Here you will find calculated values of the volume per atom and formation energy for 8 crystals of space group P-4m2. The calculations were done with PBEsol in GPAW 26.7.0.

| crystal | volume per atom (Å³) | formation energy (eV/atom) |
|---|---|---|
| Ni2HN | 8.056 | 0.1048 |
| Al3Ga3Ag2 | 16.855 | 0.0293 |
| Nb6AlGa | 16.844 | -0.2034 |
| Ni2NF | 10.010 | -0.4222 |
| Zn4Te3Se | 26.374 | -0.4541 |
| MgZn3O4 | 11.817 | -1.7512 |
| HfVO4 | 10.038 | -2.7614 |
| ZrHf2NbO8 | 10.771 | -3.2447 |

Knowing the volume per atom of a crystal in this set does not tell you much about its formation energy. Although Ni2NF and HfVO4 are almost equal in volume per atom (10.010 Å³ against 10.038 Å³), the formation energy of Ni2NF is -0.4222 eV/atom and that of HfVO4 is -2.7614 eV/atom.